### Calculated values of mean nearest-neighbour distance, effective hole mass and band gap across crystals of two elements

The table below lists the mean nearest-neighbour distance, effective hole mass and band gap of 10 crystals of two elements, calculated with LDA in SIESTA 5.4.2.

```
crystal    structure  mean nearest-neighbour distance (Å)  hole mass (mₑ)  band gap (eV)
CO2            I-4m2                                1.390            2.01          7.489
SiC3            Fmm2                                1.649            0.50          0.766
Cu2O           Pn-3m                                1.810            0.34          0.650
HfO2        fluorite                                2.161            0.71          3.741
AlP      zinc blende                                2.358            0.34          1.393
MgS           P6_3mc                                2.440            0.73          3.350
ZnTe             R3m                                2.623            0.20          1.303
CdTe        wurtzite                                2.790            0.16          0.735
InI             Cmcm                                3.190            0.17          0.844
BaTe       rock salt                                3.436            0.33          1.771
```

In terms of effective hole mass, the extremes are CO2 (2.01 mₑ) and CdTe (0.16 mₑ). Crystals with a larger mean nearest-neighbour distance generally have a smaller effective hole mass, although the trend is not without exceptions. For MgS and Cu2O the pattern is reversed: MgS has the larger mean nearest-neighbour distance (2.440 Å vs 1.810 Å) but the larger effective hole mass (0.73 mₑ vs 0.34 mₑ). The comparison of BaTe with CdTe also runs counter to the trend. With 3.436 Å, BaTe has the larger mean nearest-neighbour distance (the value for CdTe is 2.790 Å), but its effective hole mass of 0.33 mₑ is larger than the 0.16 mₑ obtained for CdTe. For the 3 entries that contain oxygen, the mean effective hole mass comes to 1.02 mₑ. For all other entries it is 0.35 mₑ.